We ran revPBE calculations in SIESTA 5.4.2 on 10 crystals of space group R-3 that contain oxygen, and what you see in the table are the resulting lattice parameter c and mean nearest-neighbour distance.

| crystal | c (Å) | mean nearest-neighbour distance (Å) |
|---|---|---|
| MgTiO3 | 14.180 | 1.922 |
| La2BeSnO6 | 13.496 | 2.043 |
| CaLa2CrO6 | 13.728 | 2.076 |
| MgTiAl2O6 | 14.126 | 1.901 |
| CaLu2CrO6 | 13.825 | 2.047 |
| LiBiO3 | 15.029 | 2.172 |
| LiNbO3 | 14.699 | 1.962 |
| LiTaO3 | 14.754 | 1.981 |
| La2HgSnO6 | 14.657 | 2.207 |
| CaLa2SnO6 | 14.576 | 2.204 |

The lattice parameter c spans from 13.496 Å for La2BeSnO6 up to 15.029 Å for LiBiO3. For mean nearest-neighbour distance and lattice parameter c, there's no clear pattern across the table. These calculations do not settle whether the crystals can be made. Some of them have only ever existed on paper.